We calculated the work function, density of states near the Fermi level and surface energy of 11 films that contain arsenic with r2SCAN, using VASP, and collect the results in the table below.

```
crystal        crystal structure    film  work function (eV)  DOS within 0.2 eV of the Fermi level (states/eV per atom)  surface energy (J/m²)
Sc6As2S(110)                C2/m  14.1 Å                3.42                                                       1.10                   1.48
BaRu2As2(101)             I4/mmm  11.8 Å                4.19                                                       0.57                   1.32
NiAs(10-10)            NiAs type  15.6 Å                5.03                                                       0.52                   0.91
MoAs2(010)                  C2/m   9.8 Å                4.69                                                       0.51                   1.46
Cu2As(100)                P4/nmm   7.5 Å                4.94                                                       0.51                   0.94
TaSiAs(100)               P4/nmm   8.7 Å                4.62                                                       0.44                   2.02
SrCu2As2(100)             I4/mmm   4.1 Å                3.41                                                       0.44                   0.87
WAs(110)                  I4_1md   4.7 Å                4.95                                                       0.41                   1.06
InAs(110)              rock salt   8.0 Å                4.87                                                       0.34                   0.54
NbAsP(100)                  C2/m   7.9 Å                3.82                                                       0.27                   2.16
YAs(001)               rock salt  23.0 Å                4.04                                                       0.05                   0.74
```

Values of the work function span the interval between 3.41 eV, found for SrCu2As2(100), and 5.03 eV, found for NiAs(10-10). We find no evident connection between the surface energy and the work function for this set of crystals. Although the surface energy is almost identical for Sc6As2S(110) (1.48 J/m²) and MoAs2(010) (1.46 J/m²), the work function differs markedly, at 3.42 eV and 4.69 eV, respectively.